# Crystals of three elements: effective electron mass and effective hole mass

Using Quantum ESPRESSO with PBE+U, effective electron mass and effective hole mass were computed for 6 crystals of three elements, and these values make up the table below. Before these calculations, all structures were relaxed with a different method, PBE.

| crystal | electron mass (mₑ) | hole mass (mₑ) |
|---|---|---|
| MnCdS2 (Cm) | 0.206 | 0.5 |
| SiGeO4 (Cmmm) | 0.325 | 1.3 |
| SnSiO4 (Cmmm) | 0.256 | 1.4 |
| Zn2SiO4 (I4/mmm) | 0.280 | 1.5 |
| HfSiO4 (Cmmm) | 0.515 | 1.7 |
| TiSiO4 (Cmmm) | 0.878 | 1.8 |

As a rule, though not without exceptions, a larger effective hole mass goes together with a larger effective electron mass in this table. SnSiO4 runs against this trend. Its effective hole mass is larger than that of SiGeO4 (1.4 mₑ against 1.3 mₑ), yet its effective electron mass is smaller (0.256 mₑ against 0.325 mₑ).